This data set lists the energy above the bulk, minimum direct gap, mean nearest-neighbour distance and ionisation energy of 11 sheets that contain selenium, all calculated with r2SCAN+D3(BJ) in VASP 6.6.1.

| crystal | form | energy above the bulk (J/m²) | minimum direct gap (eV) | mean nearest-neighbour distance (Å) | ionisation energy (eV) |
|---|---|---|---|---|---|
| AlSe | 3 layers | 0.2 | 2.678 | 2.45 | 5.134 |
| Ga2Se5 | single layer | 0.3 | 1.885 | 2.42 | 5.627 |
| GeAsSe | single layer | 0.3 | 2.286 | 2.39 | 5.923 |
| Bi2Sb2Te5Se | 3 layers | 0.3 | 0.502 | 3.02 | 5.021 |
| Hf2TeSe2S | single layer | 0.3 | 0.515 | 2.63 | 5.231 |
| GeSnSe4 | 2 layers | 0.3 | 0.635 | 2.60 | 6.046 |
| Hf4Se3S5 | 2 layers | 0.3 | 1.219 | 2.56 | 6.238 |
| Zr2HfTiSe8 | 2 layers | 0.4 | 0.386 | 2.63 | 5.763 |
| InSe | 4 layers | 0.4 | 1.795 | 2.67 | 5.658 |
| WMoSe4 | 2 layers | 0.5 | 1.522 | 2.53 | 5.255 |
| WSe2 | 2 layers | 0.5 | 1.654 | 2.53 | 5.174 |

Among the crystals listed, the largest minimum direct gap belongs to AlSe (2.678 eV) and the smallest minimum direct gap to Zr2HfTiSe8 (0.386 eV). In general, the minimum direct gap runs against the mean nearest-neighbour distance: where the mean nearest-neighbour distance is larger, the minimum direct gap is usually smaller. Set against GeSnSe4, InSe breaks the pattern: with 2.67 Å its mean nearest-neighbour distance is larger than the 2.60 Å of GeSnSe4, but with 1.795 eV its minimum direct gap is larger than the 0.635 eV of GeSnSe4.